Below are the maximum atomic spin moment, density of states near the Fermi level and mean nearest-neighbour distance of 7 sheets that contain oxygen, each calculated with rev-vdW-DF2 using VASP.

```
crystal                           form  max. spin moment of an atom (μB)  DOS within 0.2 eV of the Fermi level (states/eV per atom)  mean nearest-neighbour distance (Å)
MnOF                      single layer                             3.697                                                       0.24                                 1.90
FeClO                     single layer                             3.361                                                       1.03                                 2.05
NbFeSe2O2                     2 layers                             2.642                                                       0.60                                 2.14
VClO                      single layer                             1.871                                                       0.79                                 2.08
NiSO             turned 180°, O over S                             0.640                                                       0.91                                 1.89
CoO2       parallel, O over a deeper O                             0.638                                                       0.84                                 1.87
CuSn3O4                   single layer                             0.276                                                       0.21                                 2.06
```

MnOF has the largest maximum atomic spin moment here (3.697 μB), while CuSn3O4 has the smallest (0.276 μB). Sorting by mean nearest-neighbour distance does not bring the maximum atomic spin moment into any recognisable order. MnOF and NiSO share almost the same mean nearest-neighbour distance, at 1.90 Å and 1.89 Å, but their maximum atomic spin moment differs, 3.697 μB for MnOF and 0.640 μB for NiSO.